Crystals that contain iridium compared by Fermi velocity, volume per atom and density of states near the Fermi level

Using r2SCAN in GPAW, Fermi velocity, volume per atom and density of states near the Fermi level were calculated for 9 crystals that contain iridium, and the table gives the results.

```
crystal,structure,mean Fermi velocity (×10⁵ m/s),volume per atom (Å³),DOS within 0.2 eV of the Fermi level (states/eV per atom)
InCuAgIr,Pmmm,7.259,15.7,0.3
Li2GaIr,F-43m,8.707,13.2,0.3
RbIrS2,R-3m,2.458,24.8,0.3
NbIr3,Cu3Au type,6.492,14.8,0.3
LiAl2Ir,Heusler,8.158,13.6,0.4
Al2Ir,antifluorite,8.824,16.8,0.4
Sc2ZnIr,Heusler,5.518,17.4,0.5
Cu3Ir,Cmmm,5.450,12.7,0.5
NbCoIrRu,Pmmm,4.144,13.8,0.8
```

Across the table, the density of states near the Fermi level and the volume per atom vary without a clear connection. The volume per atom is largest for RbIrS2 (24.8 Å³) and smallest for Cu3Ir (12.7 Å³).